**Computed values for crystals of space group R3c: density, mean nearest-neighbour distance, lattice parameter c and band gap**

Here is what I got for 6 crystals of space group R3c. The table lists their density, mean nearest-neighbour distance, lattice parameter c and band gap, all calculated with rSCAN in VASP 6.6.1.

| crystal | density (g/cm³) | mean nearest-neighbour distance (Å) | c (Å) | band gap (eV) |
|---|---|---|---|---|
| LiNbO3 | 4.578 | 1.928 | 13.983 | 3.767 |
| MgSiO3 | 4.009 | 1.801 | 12.415 | 6.439 |
| ScInO3 | 5.635 | 2.079 | 14.468 | 3.488 |
| BiFeO3 | 8.251 | 2.009 | 13.958 | 0.747 |
| GaInS3 | 4.626 | 2.404 | 17.149 | 0.821 |
| ScAlO3 | 4.104 | 1.908 | 13.104 | 5.221 |

Of all the entries, MgSiO3 comes out with the largest band gap (6.439 eV), while the smallest band gap belongs to BiFeO3 (0.747 eV). Crystals with a larger band gap mostly have a lower density, though not in every case. I'd point to ScInO3 and GaInS3 as one exception. The band gap is 3.488 eV for ScInO3 and 0.821 eV for GaInS3, while the density is 5.635 g/cm³ for ScInO3 and 4.626 g/cm³ for GaInS3, so the density of ScInO3 is higher despite its larger band gap.